**Crystals that contain gallium compared by mean nearest-neighbour distance and band gap**

Here are 12 crystals that contain gallium, with their mean nearest-neighbour distance and band gap as calculated with AM05 using VASP.

| crystal | structure | mean nearest-neighbour distance (Å) | band gap (eV) |
|---|---|---|---|
| GaAl3N4 | P-43m | 1.9017 | 3.33 |
| ZnGa2S4 | I-4 | 2.2916 | 2.42 |
| AlGaAg2S4 | I-4 | 2.3322 | 1.47 |
| Ga3AsP2 | P3m1 | 2.3695 | 1.24 |
| GaInTeS | Pm | 2.5151 | 1.10 |
| Ga3CuP2Se2 | P-4m2 | 2.3659 | 0.49 |
| Y4GaN5 | R-3m | 2.3550 | 0.47 |
| BaGa3Pt | I4mm | 2.7036 | 0.00 |
| AlGaW2S8 | Cm | 2.3225 | 0.00 |
| GaIr3 | Cu3Au type | 2.7067 | 0.00 |
| V2Ga | I4/mmm | 2.5511 | 0.00 |
| ThGa12 | Fm-3m | 2.4525 | 0.00 |

As a rule, the mean nearest-neighbour distance falls as the band gap rises in this table. The tendency has exceptions, among them GaInTeS and AlGaW2S8. Although the band gap of GaInTeS is larger, at 1.10 eV against 0.00 eV, its mean nearest-neighbour distance is larger: 2.5151 Å against 2.3225 Å. Split the table in two. The 3 crystals that contain aluminium average 1.60 eV in band gap, the remainder 0.64 eV.